Notes on crystals that contain lead: minimum direct gaps

Below you find the minimum direct gaps for 14 crystals that contain lead. The numbers are calculated values. We used TASK in GPAW. We did not relax the structures with the same method. That step was done with PBEsol. Mean atomic mass comes straight from the chemical formula, not from the calculations.

| crystal | minimum direct gap (eV) | mean atomic mass (u) |
|---|---|---|
| PbI2 (Pnma) | 3.59 | 153.7 |
| Pb6Te2SeS3 (P3m1) | 1.72 | 139.5 |
| LiPbBr3 (cubic perovskite) | 2.70 | 90.8 |
| TiSnPb2O6 (P4mm) | 3.47 | 67.7 |
| PbCl2 (Pnma) | 5.52 | 92.7 |
| ZnPbSe2 (R3m) | 2.51 | 107.6 |
| HfPbSO2 (P4/mmm) | 2.50 | 89.9 |
| ZnPbS2 (Cm) | 2.65 | 84.2 |
| Hf2SnPbO6 (P4/mmm) | 3.29 | 77.9 |
| BaSn2PbO6 (Imm2) | 3.05 | 67.8 |
| HfTiPb2O6 (P4mm) | 3.85 | 73.7 |
| SrTi2PbO6 (Fm-3m) | 2.77 | 48.7 |
| ZrTiPb2O6 (Fm-3m) | 3.40 | 64.9 |
| HfTiPb2O6 (R3m) | 3.64 | 73.7 |

PbCl2 has the largest minimum direct gap in the table, at 5.52 eV. Pb6Te2SeS3 has the smallest minimum direct gap, at 1.72 eV. There is no clear link between the mean atomic mass and the minimum direct gap here. The mean minimum direct gap is 2.29 eV for the 3 crystals that contain sulfur. It is 3.44 eV for all the others.